## Calculated electron affinity and band gap of films with (0001) faces

This table holds calculated electron affinity and band gap for 6 films with (0001) faces. The method is PBE, the unnamed program.

| crystal | crystal structure | film | electron affinity (eV) | band gap (eV) |
|---|---|---|---|---|
| La2O3(0001) | P-3m1 | 12.4 Å | 1.5 | 4.0 |
| Y2O3(0001) | R-3c | 7.6 Å | 1.4 | 2.6 |
| MgTiO3(0001) | R-3 | 4.7 Å | 2.1 | 2.0 |
| GaInO3(0001) | R-3 | 19.1 Å | 4.6 | 1.5 |
| SnO2(0001) | P3_221 | 12.8 Å | 5.9 | 1.5 |
| Rh2O3(0001) | R-3c | 18.7 Å | 4.5 | 0.5 |

In most cases, the crystals with the larger band gap have the smaller electron affinity. One exception is SnO2(0001). Its band gap is larger than that of Rh2O3(0001), 1.5 eV against 0.5 eV, but its electron affinity is larger, 5.9 eV against 4.5 eV. The band gap ranges from 0.5 eV for Rh2O3(0001) to 4.0 eV for La2O3(0001).